The table lists 17 crystals of space group Pmm2 that contain arsenic together with their maximum zone-centre phonon frequency without LO shift, lattice parameter a and Poisson's ratio, as calculated with PBE in VASP.

| crystal | max. phonon at Γ, no LO shift (cm⁻¹) | a (Å) | Poisson's ratio |
|---|---|---|---|
| CaMgAsI | 325.44 | 4.54 | 0.409 |
| CaMgAsBr | 333.39 | 4.59 | 0.381 |
| CaCdAsI | 225.71 | 4.66 | 0.378 |
| CaCdAsBr | 234.78 | 4.67 | 0.358 |
| Ca3SbAs | 233.43 | 4.79 | 0.338 |
| AlInBiAs | 298.87 | 4.40 | 0.283 |
| AlInAsP | 382.99 | 4.11 | 0.269 |
| AlInSbAs | 315.04 | 4.35 | 0.268 |
| AlGaIn2AsP3 | 377.66 | 4.09 | 0.262 |
| Al3BSb2As2 | 509.85 | 4.05 | 0.262 |
| GaInSbAs | 213.58 | 4.36 | 0.261 |
| Al4SbAsP2 | 387.85 | 4.06 | 0.257 |
| ZnSnAsP | 299.63 | 4.12 | 0.257 |
| Al4As3P | 403.37 | 4.01 | 0.255 |
| Al3BAs2P2 | 591.24 | 3.76 | 0.251 |
| Ga4SbAsP2 | 323.09 | 4.06 | 0.230 |
| Sr2Li2AsP | 409.56 | 4.31 | 0.218 |

The Poisson's ratio ranges from 0.218 for Sr2Li2AsP up to 0.409 for CaMgAsI. Where the lattice parameter a is larger, the Poisson's ratio is usually higher too. Sr2Li2AsP and Al3BSb2As2 go against this. The lattice parameter a of Sr2Li2AsP is larger (4.31 Å versus 4.05 Å), but its Poisson's ratio, 0.218, is lower than the 0.262 of Al3BSb2As2. If we take only the 5 crystals that contain calcium, their mean Poisson's ratio is 0.373, while the rest of the table averages 0.256.